Crystals of space group P4/mmm that contain aluminium compared by Fermi velocity and lattice parameter a

We use the unnamed code to calculate, with LDA, the Fermi velocity and lattice parameter a of 6 crystals of space group P4/mmm that contain aluminium. The table collects the results. The mean atomic mass does not come from the calculations. It follows from the formula.

\begin{tabular}{lrrr}
\hline
crystal & mean atomic mass (u) & mean Fermi velocity (×10⁵ m/s) & a (Å) \\
\hline
AlAuO2 & 63.99 & 2.1 & 3.5743 \\
Al3Co & 34.97 & 5.8 & 2.7057 \\
Al2CoCu & 44.11 & 4.6 & 2.8114 \\
ZnAl & 46.18 & 13.9 & 3.4327 \\
Al2CoNi & 42.90 & 4.0 & 2.7976 \\
Sc2AlCo & 43.96 & 3.5 & 3.1240 \\
\hline
\end{tabular}

The lattice parameter a is largest for AlAuO2 and smallest for Al3Co: 3.5743 Å against 2.7057 Å. Crystals with a larger lattice parameter a mostly have a higher mean atomic mass as well. Compare Sc2AlCo and Al2CoCu. The lattice parameter a of Sc2AlCo is larger, 3.1240 Å against 2.8114 Å, but its mean atomic mass is lower: 43.96 u against 44.11 u.